Films that contain indium, ionisation energy and band gap

Here are calculated ionisation energy and band gap for 9 films that contain indium. The calculations were done with PBE in CP2K 2026.2. The crystal structures were relaxed with PBEsol before these calculations.

```
crystal                crystal structure                    film  ionisation energy (eV)  band gap (eV)
Sc5InN6(100)                        C2/m                  14.3 Å                   3.451            0.2
Al5InN6(010)                        C2/m                  13.3 Å                   4.491            0.4
AlIn2Sb2As(100)                     Imm2                   8.8 Å                   4.644            0.8
In3SbP2(100)                       I-4m2                   8.6 Å                   4.741            0.7
ScInPN(11-20)                        R3m                   5.6 Å                   4.841            1.0
In3AsP2(11-20)                      P3m1                   4.2 Å                   5.370            1.7
Sc5Al5In10As4N16(010)                  –  8 Å, As at the surface                   5.491            1.1
InN(11-20)                      wurtzite                   3.5 Å                   5.564            1.1
LiInO2(100)                     I4_1/amd                   8.7 Å                   5.575            1.9
```

On the whole, ionisation energy rises with band gap in this table, with some exceptions. One exception is In3AsP2(11-20): its band gap is larger than that of InN(11-20) (1.7 eV against 1.1 eV), yet its ionisation energy is lower (5.370 eV against 5.564 eV).

For the crystals that contain nitrogen, 5 in all, the band gap averages 0.8 eV. For the remaining ones it averages 1.3 eV. Band gap ranges from 0.2 eV for Sc5InN6(100) up to 1.9 eV for LiInO2(100).